Formation energy, mean nearest-neighbour distance, shear modulus and longitudinal speed of sound computed for crystals of three elements

We collect here the formation energy, mean nearest-neighbour distance, shear modulus and longitudinal speed of sound of 14 crystals of three elements. Each value was computed with MACE-MPA-0 using MACE.

\begin{tabular}{lrrrrr}
\hline
crystal & structure & formation energy (eV/atom) & mean nearest-neighbour distance (Å) & shear modulus (GPa) & longitudinal speed of sound (km/s) \\
\hline
Cr3MoN2 & Imm2 & -0.28 & 1.95 & 81.68 & 6.400 \\
AlGaS3 & R32 & -0.74 & 2.41 & 33.64 & 6.220 \\
Nb2Co5Ir & Amm2 & -0.22 & 2.53 & 103.88 & 5.997 \\
LiAlS2 & P3m1 & -1.14 & 2.25 & 18.42 & 5.794 \\
Si8GeSn3 & P31m & 0.12 & 2.44 & 32.44 & 5.496 \\
Ta2AsP & P-6m2 & -0.68 & 2.55 & 111.81 & 5.353 \\
Al3SbAs2 & I-4m2 & -0.35 & 2.52 & 29.51 & 5.255 \\
FePt2Mo & P4/mmm & -0.28 & 2.72 & 121.55 & 5.210 \\
CaMg9Fe2 & P6/mmm & 0.15 & 2.83 & 20.13 & 5.116 \\
Fe2Ni3Pt3 & P-4m2 & -0.19 & 2.61 & 89.12 & 4.951 \\
Ta3SiC4 & P-43m & 0.04 & 1.95 & 49.47 & 4.940 \\
VMn2Tl & Heusler & 0.28 & 2.71 & 50.70 & 4.198 \\
LuAuSn & half-Heusler & -0.82 & 2.88 & 41.00 & 3.664 \\
GeSn3Pb4 & P-43m & 0.21 & 2.84 & 8.05 & 2.367 \\
\hline
\end{tabular}

In most cases, a higher longitudinal speed of sound goes with a smaller mean nearest-neighbour distance. Nb2Co5Ir runs against this tendency when compared with Ta3SiC4. Its longitudinal speed of sound is higher, with 5.997 km/s as opposed to 4.940 km/s. Its mean nearest-neighbour distance, however, is larger, with 2.53 Å as opposed to 1.95 Å. With 4.951 km/s and 4.940 km/s, the longitudinal speeds of sound of Fe2Ni3Pt3 and Ta3SiC4 are close. Their mean nearest-neighbour distances of 2.61 Å and 1.95 Å are not.